Calculations with PBEsol in FLEUR supplied the Fermi velocity and density of states near the Fermi level shown here for 13 crystals of two elements. Prior to these calculations, PBE was used to relax the structures. Mean atomic mass is not a calculated result but follows from the chemical formula.

```
crystal,structure,mean atomic mass (u),mean Fermi velocity (×10⁵ m/s),DOS within 0.2 eV of the Fermi level (states/eV per atom)
BP,WC type,20.9,14.14,0.32
Zn3Ga,Immm,66.5,12.96,0.29
Ag3Pd,I4/mmm,107.5,9.83,0.30
PdS,rock salt,69.2,8.70,0.58
LaIn3,Cu3Au type,120.8,5.94,0.53
TaCr,Cmmm,116.5,5.09,0.87
NbMn,R-3m,73.9,4.45,1.00
SiSn,P-3m1,73.4,4.37,0.31
Ti2Pd,I4/mmm,67.4,4.08,0.66
NiSe,NiAs type,68.8,3.96,0.67
Co3Pd,Cu3Au type,70.8,2.88,1.16
TiS,NiAs type,40.0,2.70,0.61
LaSm,R-3m,144.6,0.96,5.02
```

As a rule, though not always, the entries with a higher density of states near the Fermi level show a lower Fermi velocity. Consider NbMn and TiS. Although the density of states near the Fermi level of NbMn is higher (1.00 states/eV per atom against 0.61 states/eV per atom), its Fermi velocity is higher: 4.45 ×10⁵ m/s against 2.70 ×10⁵ m/s. Among all entries, LaSm shows the highest density of states near the Fermi level (5.02 states/eV per atom) and Zn3Ga the lowest (0.29 states/eV per atom).